# Point defects in crystals that contain silver and their distance to the site's neighbours and change in volume per atom

We look at the distance to the site's neighbours and change in volume per atom of 11 point defects in crystals that contain silver. The numbers are calculated, not measured. The method is PBE, and the program is VASP.

\begin{tabular}{lrrrr}
\hline
crystal & crystal structure & defect & mean distance to neighbours (Å) & change in volume (\%) \\
\hline
CuAgS & Pnma & 25\% Cd & 2.5907 & 9.035 \\
LuAg & CsCl type & Ga-doped, cell of 32 atoms & 3.0687 & -0.123 \\
SrAgN & P4\_2/mmc & C-doped, cell of 24 atoms & 2.0100 & 0.682 \\
Al3Ag & P4/mmm & 4.17\% Si, −1\% biaxial strain in the (001) plane & 2.8533 & 0.233 \\
TlAgTe & Pnma & 25\% Cd & 3.6081 & -0.718 \\
CuAg2Sn & Pmm2 & 12.5\% As & 2.9019 & -0.739 \\
Ag & P6\_3/mmc & 6.25\% Pt & 2.9110 & -1.097 \\
CoAgAs4 & R-3m & 6.25\% Ge & 2.7872 & -0.243 \\
HfGa2Ag & P4/mmm & 25\% Pt & 2.8818 & -0.999 \\
GaAgO2 & P6\_3/mmc & 25\% N & 2.0473 & 0.278 \\
CuAg11Sn4 & Pmm2 & 25\% Ge & 2.9566 & -1.971 \\
\hline
\end{tabular}

A larger change in volume per atom usually means a smaller distance to the site's neighbours in this table. The link is a tendency, not an exact one. One exception is Ga-doped LuAg against HfGa2Ag with 25% Pt. Ga-doped LuAg has the larger change in volume per atom (-0.123 % against -0.999 %). Yet its distance to the site's neighbours is larger: 3.0687 Å against 2.8818 Å. TlAgTe with 25% Cd and Ag with 6.25% Pt give another counterexample. Here TlAgTe with 25% Cd has a larger change in volume per atom than Ag with 6.25% Pt, at -0.718 % versus -1.097 %. But the distance to the site's neighbours of TlAgTe with 25% Cd is larger, at 3.6081 Å versus 2.9110 Å. TlAgTe with 25% Cd has the largest distance to the site's neighbours here, 3.6081 Å. C-doped SrAgN has the smallest, 2.0100 Å.